### Volume per atom, formation energy and density of states near the Fermi level computed for crystals that contain aluminium

Below are calculated values of the volume per atom, formation energy and density of states near the Fermi level for 9 crystals that contain aluminium, obtained with PBE in GPAW 26.7.0.

```
crystal      structure  volume per atom (Å³)  formation energy (eV/atom)  DOS within 0.2 eV of the Fermi level (states/eV per atom)
TiAlCoNi          P4mm                12.741                       -0.51                                                      0.971
TiAlCoIr          Pmmm                13.597                       -0.70                                                      0.529
AlCu               P-1                14.198                       -0.22                                                      0.223
Al3Cu       Cu3Au type                15.226                       -0.05                                                      0.354
NbAlCuAg          P4mm                15.604                       -0.11                                                      0.313
TiNbAl4           Amm2                16.387                       -0.34                                                      0.635
ZrAl2Cu         P4/nmm                16.824                       -0.33                                                      0.427
Al3Ag       Cu3Au type                16.972                        0.03                                                      0.344
AlCuAg    half-Heusler                17.416                        0.09                                                      0.395
```

There is a general tendency for the formation energy to be higher where the volume per atom is larger. ZrAl2Cu and Al3Cu go against this tendency: with a volume per atom of 16.824 Å³, ZrAl2Cu exceeds Al3Cu (15.226 Å³) in this respect, yet its formation energy, -0.33 eV/atom, is lower than that of Al3Cu, -0.05 eV/atom. ZrAl2Cu and Al3Ag have nearly the same volume per atom (16.824 Å³ and 16.972 Å³), yet their formation energy differs clearly, -0.33 eV/atom against 0.03 eV/atom. The 3 crystals that contain silver have a mean volume per atom of 16.664 Å³, compared with 14.829 Å³ for the others. Because PBE usually overestimates volumes slightly, the densities it gives are slightly too low. Calculations of this kind leave open whether every crystal here can be made, and some of them exist only on paper.